## Crystals of space group P4/mmm compared by effective hole mass, effective electron mass and elastic constant C33

The table below lists the calculated effective hole mass, effective electron mass and elastic constant C33 of 8 crystals of space group P4/mmm. All values were obtained with PBE in VASP 6.6.1.

```
crystal      hole mass (mₑ)  electron mass (mₑ)  C33 (GPa)
SrTiAl2O6              0.63                0.94        342
Cs2GePbCl6             0.17                0.29         50
Sr2ZrTiO6              1.39                0.63        314
Ca6BiPCl6              0.38                0.47         79
Yb2SO                  0.58                0.35        186
SrLi4Te2Br2            1.28                0.31         39
Cs2SnPbCl6             0.16                0.25         50
Sr3Zr2SnO9             1.37                0.42        303
```

There is a general tendency for the elastic constant C33 to be higher in crystals whose effective electron mass is larger. Against this trend, SrLi4Te2Br2 has a larger effective electron mass than Cs2SnPbCl6 (0.31 mₑ versus 0.25 mₑ), and still the elastic constant C33 of SrLi4Te2Br2 is lower: 39 GPa against 50 GPa. The mean elastic constant C33 is 54 GPa for the crystals outside the group of 4 that contain oxygen, and 286 GPa within that group.